The 8 crystals of two elements in the table were treated with PBEsol in VASP, and their elastic constant C33 and density of states near the Fermi level are given as calculated.

```
crystal            C33 (GPa)  DOS within 0.2 eV of the Fermi level (states/eV per atom)
Si7Sn (P3m1)           188.4                                                      0.101
Ga3Pt2 (P-3m1)         234.4                                                      0.227
Ag3Pd (P-6m2)          222.4                                                      0.360
MoGe (WC type)         335.6                                                      0.376
CdPt (WC type)         284.6                                                      0.546
Nb2Ge (CdI2 type)      255.9                                                      0.571
V3Pd2 (I4/mmm)         246.1                                                      0.908
CoMo2 (I4/mcm)         469.1                                                      1.056
```

At the top of the density of states near the Fermi level scale stands CoMo2 with 1.056 states/eV per atom, at the bottom Si7Sn with 0.101 states/eV per atom. Crystals with a higher density of states near the Fermi level tend to have a higher elastic constant C33 as well. One departure from this trend concerns V3Pd2 and MoGe. Although the density of states near the Fermi level of V3Pd2 is higher (0.908 states/eV per atom versus 0.376 states/eV per atom), its elastic constant C33 is lower (246.1 GPa versus 335.6 GPa).